### Minimum direct gaps of crystals that contain hafnium

We calculated the minimum direct gaps of 8 crystals that contain hafnium with BLYP. The calculations used SIESTA 5.4.2. The table gives the results. All geometries had been optimized with PBEsol before this work. The mean atomic mass is not a calculated result. It follows from the formula.

```
crystal     structure  mean atomic mass (u)  minimum direct gap (eV)
ZrHfO4           Pmmn                 55.62                    4.191
HfO2         I4_1/amd                 70.16                    4.662
HfGeO4          P-4m2                 52.52                    1.081
BaSrZrHfO6       Pmmm                 59.07                    3.503
KLaHf2O6         Amm2                 63.10                    3.784
HfSi3C4          P3m1                 38.85                    1.004
BaZrHfPbO6       Pmmm                 71.02                    3.675
Hf3SiO8          Pmm2                 57.63                    2.866
```

The minimum direct gap is largest for HfO2, at 4.662 eV, and smallest for HfSi3C4, at 1.004 eV. Minimum direct gap and mean atomic mass mostly rise together. A larger minimum direct gap usually comes with a higher mean atomic mass. Compare ZrHfO4 with BaSrZrHfO6. The minimum direct gap of ZrHfO4 is larger, at 4.191 eV against 3.503 eV. But its mean atomic mass is lower, at 55.62 u against 59.07 u.